# Computed ionisation energy, surface energy and electron affinity of films with (11-20) faces

The table below collects the ionisation energy, surface energy and electron affinity of 9 films with (11-20) faces, all of which were calculated at the PBE level with VASP.

```
crystal           crystal structure    film  ionisation energy (eV)  surface energy (J/m²)  electron affinity (eV)
La2WO6(11-20)                   R-3  12.8 Å                     5.8                    0.6                     2.8
SrIn2As2(11-20)            P6_3/mmc   4.3 Å                     3.7                    0.5                     3.1
CaGaGeH(11-20)                 P3m1   6.2 Å                     4.1                    0.7                     3.7
GaAlN2(11-20)                   R3m   9.5 Å                     5.7                    2.0                     3.7
CdZnS2(11-20)                  P3m1   8.0 Å                     6.1                    0.3                     4.0
Ga2SbAs(11-20)                 P3m1  10.6 Å                     4.8                    0.4                     4.1
AlGaInAs3(11-20)               P3m1  10.4 Å                     5.0                    0.5                     4.1
GaAlP2(11-20)                   R3m   9.7 Å                     5.5                    0.8                     4.5
MgZn3O4(11-20)                 R-3m   7.6 Å                     4.8                    1.6                     4.7
```

Within this table, the ionisation energy and the electron affinity show no clear relation to each other. The ionisation energy spans the range from 3.7 eV for SrIn2As2(11-20) to 6.1 eV for CdZnS2(11-20). For the 3 crystals that contain arsenic, the mean ionisation energy comes to 4.5 eV, and for the remaining crystals to 5.3 eV.